Below are band gaps of 6 crystals that contain calcium, calculated with B1WC using VASP. All structures had been relaxed with r2SCAN before these runs. The mean atomic mass column is taken from the formula, not calculated.

```
crystal     structure  band gap (eV)  mean atomic mass (u)
CaHF           P4/nmm            3.6                 20.03
Ca5SeS4          C2/m            3.2                 40.76
Ca3N2            R-3c            1.8                 29.65
Ca3Mg3N4           C2            1.7                 24.92
Ca2AuP        Heusler            0.8                 77.03
CaCu2GeTe4        I-4            0.8                 93.77
```

A larger band gap usually goes with a lower mean atomic mass. Ca5SeS4 and Ca3Mg3N4 go against this: Ca5SeS4 has the larger band gap (3.2 eV vs 1.7 eV), yet its mean atomic mass is higher (40.76 u vs 24.92 u).